PET-OMAD-S calculations in UPET supply the density, bulk modulus and Young's modulus for the 16 crystals of 5 elements of this table.

\begin{tabular}{lrrrr}
\hline
crystal & structure & density (g/cm³) & bulk modulus (GPa) & Young's modulus (GPa) \\
\hline
Hf4ZnAl2Ga4Ag & P-1 & 10.191 & 119 & 186 \\
TaNb3BiAsP2 & Pmm2 & 9.443 & 159 & 167 \\
Ti4NbW2MoSi8 & Amm2 & 6.936 & 171 & 186 \\
ScNbSiGeTe8 & Cm & 6.397 & 31 & 47 \\
MgZnHg2Te2Se2 & Pmm2 & 6.388 & 46 & 38 \\
HfSi2Ge2SnN8 & P1 & 6.210 & 156 & 205 \\
Cd2Cu4Sn2Te7S & Cm & 6.016 & 50 & 47 \\
Zn2Cd4Te4SeS & C2 & 5.670 & 47 & 44 \\
Zn3CdTe2SeS & Cm & 5.464 & 54 & 57 \\
Zn2Cd2TeSeS2 & P-42\_1m & 5.250 & 57 & 56 \\
AlGa2InSbAs3 & Cm & 5.112 & 57 & 78 \\
Cd2SiGeAsP3 & P1 & 4.621 & 73 & 88 \\
LiZnPTeSe3 & P1 & 4.325 & 23 & 28 \\
Li4Sc2TaNbS8 & C2/m & 4.117 & 65 & 104 \\
Mg2Cd2P2BrCl & C2 & 3.435 & 26 & 27 \\
Na6AsPSe4S4 & P1 & 3.156 & 24 & 24 \\
\hline
\end{tabular}

The highest bulk modulus is found for Ti4NbW2MoSi8 and the lowest for LiZnPTeSe3, with 171 GPa and 23 GPa. The Young's modulus and the bulk modulus mostly rise together across the table. Compared with TaNb3BiAsP2, Hf4ZnAl2Ga4Ag has the higher Young's modulus (186 GPa against 167 GPa) and still the lower bulk modulus (119 GPa against 159 GPa).